**Calculated elastic constant C12 and mean nearest-neighbour distance of crystals that contain nitrogen**

The table lists the elastic constant C12 and mean nearest-neighbour distance of 9 crystals that contain nitrogen. All values were calculated with PBE+D3(BJ) in VASP 6.6.1.

```json
[
  {"crystal": "B2PN", "structure": "P-6m2", "C12 (GPa)": 232, "mean nearest-neighbour distance (Å)": 1.6807},
  {"crystal": "ZnSiN2", "structure": "R3m", "C12 (GPa)": 116, "mean nearest-neighbour distance (Å)": 1.7795},
  {"crystal": "ZnSiN2", "structure": "P3m1", "C12 (GPa)": 121, "mean nearest-neighbour distance (Å)": 1.7807},
  {"crystal": "MgSiN2", "structure": "R3m", "C12 (GPa)": 105, "mean nearest-neighbour distance (Å)": 1.7824},
  {"crystal": "InBPN", "structure": "R3m", "C12 (GPa)": 66, "mean nearest-neighbour distance (Å)": 1.8120},
  {"crystal": "CdSiN2", "structure": "R3m", "C12 (GPa)": 94, "mean nearest-neighbour distance (Å)": 1.8342},
  {"crystal": "Zn2IN", "structure": "P3m1", "C12 (GPa)": 41, "mean nearest-neighbour distance (Å)": 2.1477},
  {"crystal": "CaMgHN", "structure": "I4_1md", "C12 (GPa)": 39, "mean nearest-neighbour distance (Å)": 2.1978},
  {"crystal": "NbSbN2Cl2", "structure": "R3m", "C12 (GPa)": 44, "mean nearest-neighbour distance (Å)": 2.3163}
]
```

Sort the crystals by elastic constant C12. The mean nearest-neighbour distance then mostly falls. So a higher elastic constant C12 tends to mean a smaller mean nearest-neighbour distance. ZnSiN2 (P3m1) has a higher elastic constant C12 than ZnSiN2 (R3m) (121 GPa against 116 GPa). Yet its mean nearest-neighbour distance is larger: 1.7807 Å against 1.7795 Å. B2PN has the highest elastic constant C12 in the table, 232 GPa. The lowest elastic constant C12 belongs to CaMgHN, with 39 GPa.